**Crystals that contain aluminium and their minimum direct gap and effective electron mass**

The table lists 12 crystals that contain aluminium together with their minimum direct gap and effective electron mass, as calculated with r2SCAN+rVV10 in the unnamed plane-wave code. The mean atomic mass is not a calculated result. It follows directly from the formula.

| crystal | minimum direct gap (eV) | electron mass (mₑ) | mean atomic mass (u) |
|---|---|---|---|
| YAlBN3 (P3m1) | 2.3 | 0.26 | 28.12 |
| HfAl2PbO6 (P4/mmm) | 3.5 | 0.55 | 53.56 |
| NbAlO4 (Pbcn) | 3.3 | 1.03 | 30.65 |
| Mg2TaAlO6 (Fm-3m) | 2.4 | 0.34 | 35.25 |
| Al3B4N7 (Cm) | 3.9 | 0.46 | 15.87 |
| BaHfAl2O6 (R32) | 3.8 | 0.61 | 46.58 |
| RbKAl2H8 (Cmmm) | 3.1 | 0.41 | 15.55 |
| AlBN2 (Pmm2) | 3.3 | 0.47 | 16.45 |
| AlGa5As6 (R3) | 1.1 | 0.09 | 68.76 |
| HfAl2PbO6 (R32) | 3.6 | 0.95 | 53.56 |
| Al4SbAsP2 (I-42m) | 1.4 | 0.28 | 45.82 |
| AlGa5N6 (R3) | 2.8 | 0.21 | 38.30 |

On the whole, the minimum direct gap follows the effective electron mass upward, although some crystals may not fit the trend. A case that breaks the pattern is NbAlO4 next to Al3B4N7. Its effective electron mass is larger, 1.03 mₑ compared with 0.46 mₑ, and still its minimum direct gap is smaller, 3.3 eV compared with 3.9 eV. Of the crystals in the table, Al3B4N7 has the largest minimum direct gap, at 3.9 eV, and AlGa5As6 the smallest, at 1.1 eV.